Crystals of space group P4/mmm: maximum zone-centre phonon frequency without LO shift and elastic constant C11

The table below lists the maximum zone-centre phonon frequency without LO shift and elastic constant C11 of 18 crystals of space group P4/mmm. All values were calculated with SevenNet-l3i5 in SevenNet. The calculations gave no indication of whether every crystal considered could be synthesized. Some were known only as hypothetical structures.

| crystal | max. phonon at Γ, no LO shift (cm⁻¹) | C11 (GPa) |
|---|---|---|
| Na2ZnPt | 313 | 37.2 |
| Eu2TeS | 122 | 66.0 |
| TlBiSeO | 206 | 93.0 |
| GeSnS2 | 133 | 95.6 |
| Mg2ZnCdSe4 | 184 | 104.4 |
| K2TaNbS6 | 390 | 148.1 |
| ScAlP2 | 319 | 150.2 |
| LaTa2TlO7 | 869 | 237.8 |
| KLaRu2O6 | 583 | 270.5 |
| LaTi2BiO6 | 645 | 279.3 |
| Al2GaF9 | 690 | 281.1 |
| Sr2CaSn3O9 | 751 | 282.5 |
| Sr2NbRuO6 | 719 | 300.6 |
| Sr2NbGaO6 | 730 | 307.8 |
| LaYAl2O6 | 746 | 316.4 |
| Ce2TiAlO6 | 728 | 316.6 |
| VWN2 | 477 | 439.0 |
| ReW3O12 | 976 | 587.5 |

Of the crystals in the table, ReW3O12 had the highest elastic constant C11, at 587.5 GPa, and Na2ZnPt the lowest, at 37.2 GPa. The elastic constant C11 and the maximum zone-centre phonon frequency without LO shift tended to rise together: where the elastic constant C11 was higher, the maximum zone-centre phonon frequency without LO shift was usually higher as well. A comparison of VWN2 and LaTa2TlO7 gave a contrary result: VWN2 had a higher elastic constant C11 (439.0 GPa, against 237.8 GPa for LaTa2TlO7), but its maximum zone-centre phonon frequency without LO shift was lower (477 cm⁻¹, against 869 cm⁻¹). Separating the 3 crystals that contain sulfur from the others gave a mean elastic constant C11 of 103.2 GPa for the former and 266.9 GPa for the latter.